Below are 6 crystals of space group P4mm that contain oxygen with their effective hole mass, band gap and volume per atom, all computed at the LAK level using VASP.

| crystal | hole mass (mₑ) | band gap (eV) | volume per atom (Å³) |
|---|---|---|---|
| Ti2GePbO6 | 0.771 | 1.772 | 13.839 |
| HfTiPb2O6 | 0.594 | 3.001 | 13.845 |
| Ti2SnPbO6 | 0.588 | 1.282 | 14.013 |
| Li4ZrTiSi2O10 | 1.615 | 3.715 | 10.658 |
| HfTi2Pb3O9 | 0.584 | 2.214 | 13.676 |
| Ti2SiPbO6 | 0.788 | 0.430 | 14.085 |

- Crystals with a larger volume per atom tend to have a smaller band gap.
- Despite a volume per atom of 13.845 Å³, larger than the 13.839 Å³ of Ti2GePbO6, HfTiPb2O6 has a band gap of 3.001 eV, which is larger than the 1.772 eV of Ti2GePbO6.
- Down the group, the band gap does not change in one direction: Ti2SiPbO6 0.430 eV, Ti2GePbO6 1.772 eV, Ti2SnPbO6 1.282 eV.

Some of these crystals exist only on paper, and calculations like these cannot tell which ones can be made.